### Calculated ionisation energy, electron affinity, band gap and surface energy for films that contain titanium

Here are 10 films that contain titanium with their ionisation energy, electron affinity, band gap and surface energy. The values come from LDA calculations run in Quantum ESPRESSO 7.5.

```
crystal,crystal structure,film,ionisation energy (eV),electron affinity (eV),band gap (eV),surface energy (J/m²)
Sc2TiSiO7(010),Cm,4.3 Å,5.64,2.376,3.27,1.6
MgTi2O5(001),Cmcm,9.9 Å,6.36,4.069,2.29,1.5
TiSiO4(010),Cmmm,9.4 Å,7.65,7.074,0.57,1.5
Sr2HfTiO6(100),I4/m,8.3 Å,6.46,3.412,3.05,1.4
Sr2ZrTiO6(100),I4/m,11.1 Å,6.49,3.425,3.07,1.3
HfTiO4(100),P-42_1m,4.7 Å,8.11,4.394,3.71,1.3
Ti3O5(001),Cmcm,4.9 Å,4.99,4.279,0.71,1.2
TiO2(010),Pbcn,5.4 Å,7.71,4.929,2.78,1.2
ZrTiO4(100),I-4m2,5.8 Å,6.92,4.323,2.59,1.0
TiZnMoO6(010),Cm,3.7 Å,7.60,4.765,2.83,0.7
```

There is a general tendency for the ionisation energy to be higher where the electron affinity is larger, with some exceptions. A case that breaks the pattern is Ti3O5(001). Its electron affinity is larger than that of Sr2HfTiO6(100) (4.279 eV vs. 3.412 eV), and still its ionisation energy is lower, 4.99 eV against 6.46 eV for Sr2HfTiO6(100). TiSiO4(010) and HfTiO4(100) are another exception: TiSiO4(010) has the larger electron affinity (7.074 eV against 4.394 eV), but its ionisation energy is lower (7.65 eV against 8.11 eV).